## Calculated density, minimum direct gap and mean nearest-neighbour distance for crystals of four elements

The numbers below are calculated, not measured: density, minimum direct gap and mean nearest-neighbour distance for 12 crystals of four elements, obtained with PBE+D3(BJ) in GPAW. The mean atomic mass is listed for reference. It is fixed by the composition, not computed.

| crystal | mean atomic mass (u) | density (g/cm³) | minimum direct gap (eV) | mean nearest-neighbour distance (Å) |
|---|---|---|---|---|
| CuHClF (R3m) | 30 | 2.8 | 1.118 | 1.55 |
| AgBiAsCl (R3m) | 107 | 7.3 | 0.982 | 2.76 |
| BiSb3Te3Se3 (Cm) | 119 | 6.8 | 0.167 | 2.94 |
| K2ZnH2Br2 (P4/mmm) | 44 | 3.2 | 2.805 | 2.46 |
| Na4SrS2F2 (P4/mmm) | 31 | 2.1 | 1.825 | 2.45 |
| Nb2BiSbCl16 (C2) | 54 | 3.2 | 1.558 | 2.38 |
| BaCuTeF (P4/nmm) | 87 | 6.4 | 0.937 | 2.66 |
| SrZrBr2O2 (P4mm) | 62 | 5.1 | 2.140 | 2.49 |
| AlCuI3Br (Cm) | 92 | 5.2 | 0.888 | 2.65 |
| ZrSn4Se2S8 (P3m1) | 65 | 4.7 | 1.014 | 2.60 |
| ZnCdP2S6 (C2) | 43 | 3.5 | 2.410 | 2.16 |
| SrLi4Se2Br2 (P4/mmm) | 48 | 3.2 | 2.660 | 2.60 |

Of all the entries, BiSb3Te3Se3 has the smallest minimum direct gap (0.167 eV), while K2ZnH2Br2 has the largest (2.805 eV). As a rough rule, crystals with a higher mean atomic mass here tend to have a smaller minimum direct gap, though not in every case. Compare SrLi4Se2Br2 with CuHClF. Although SrLi4Se2Br2 has the higher mean atomic mass, 48 u against 30 u, its minimum direct gap of 2.660 eV is larger than that of CuHClF, 1.118 eV. Likewise, K2ZnH2Br2 does not follow the pattern when compared with Na4SrS2F2. Its mean atomic mass is higher, at 44 u against 31 u, while its minimum direct gap, at 2.805 eV, is larger than that of Na4SrS2F2, which is 1.825 eV. If you take the 3 entries that contain strontium, their minimum direct gap averages 2.208 eV. For the others the average is 1.320 eV.

A word of caution: this kind of calculation says nothing about whether each crystal can actually be made, and some are known only on paper.